**Values of minimum direct gaps calculated for crystals of three elements**

The table lists the minimum direct gaps of 16 crystals of three elements, calculated with rSCAN in GPAW 26.7.0. The crystal structures had been relaxed beforehand with PBE+D3(BJ). The mean atomic mass is independent of the calculations, being determined by the formula.

| crystal | minimum direct gap (eV) | mean atomic mass (u) |
|---|---|---|
| CaH2O2 (P-3m1) | 4.903 | 15 |
| MgZnBr4 (P2/m) | 3.998 | 68 |
| WMoSe4 (P-6m2) | 1.394 | 99 |
| WSeS (P6_3mc) | 1.828 | 98 |
| Ga4Se3S (P3m1) | 1.378 | 68 |
| HfSn2S6 (C2/m) | 1.274 | 68 |
| In4Se3S (P3m1) | 0.893 | 91 |
| BiClO (P4/nmm) | 3.379 | 87 |
| MgZnCl4 (P2/m) | 5.110 | 39 |
| W2TeSe3 (P-3m1) | 0.961 | 122 |
| YIO (P4/nmm) | 4.141 | 77 |
| LiCuBr2 (P-4m2) | 2.229 | 58 |
| MoTeSe (P6_3mc) | 1.362 | 101 |
| PtPBr (P3m1) | 1.267 | 102 |
| MoSeS (P-3m1) | 1.660 | 69 |
| MoTeSe (Pm) | 1.183 | 101 |

The smallest minimum direct gap, 0.893 eV, belongs to In4Se3S, and the largest, 5.110 eV, to MgZnCl4. The mean atomic mass broadly decreases as the minimum direct gap increases across the table. One departure from this trend concerns WSeS and HfSn2S6. Although the minimum direct gap of WSeS is larger (1.828 eV versus 1.274 eV), its mean atomic mass is higher (98 u versus 68 u). Splitting the table into the 3 crystals that contain oxygen and the rest gives a mean minimum direct gap of 4.141 eV for the first group and 1.887 eV for the second.